Crystals of space group Cm: volume per atom and density of states near the Fermi level

This table holds calculated volume per atom and density of states near the Fermi level for 6 crystals of space group Cm. The calculations used PBEsol as implemented in GPAW. Unlike the other columns, the mean atomic mass follows directly from the formula.

```json
[
  {"crystal": "Pt2SiGe3", "volume per atom (Å³)": 19.477, "DOS within 0.2 eV of the Fermi level (states/eV per atom)": 0.35, "mean atomic mass (u)": 106},
  {"crystal": "Ta2MoSi5Ge", "volume per atom (Å³)": 14.328, "DOS within 0.2 eV of the Fermi level (states/eV per atom)": 0.24, "mean atomic mass (u)": 75},
  {"crystal": "Al5CuPt", "volume per atom (Å³)": 15.165, "DOS within 0.2 eV of the Fermi level (states/eV per atom)": 0.34, "mean atomic mass (u)": 56},
  {"crystal": "Al5CuIr", "volume per atom (Å³)": 14.936, "DOS within 0.2 eV of the Fermi level (states/eV per atom)": 0.33, "mean atomic mass (u)": 56},
  {"crystal": "NbN", "volume per atom (Å³)": 11.603, "DOS within 0.2 eV of the Fermi level (states/eV per atom)": 0.39, "mean atomic mass (u)": 53},
  {"crystal": "Zn2Al5Cu3", "volume per atom (Å³)": 14.550, "DOS within 0.2 eV of the Fermi level (states/eV per atom)": 0.27, "mean atomic mass (u)": 46}
]
```

The highest density of states near the Fermi level belongs to NbN, at 0.39 states/eV per atom. The lowest density of states near the Fermi level belongs to Ta2MoSi5Ge, at 0.24 states/eV per atom. Across these crystals, the density of states near the Fermi level does not follow the volume per atom in any clear way.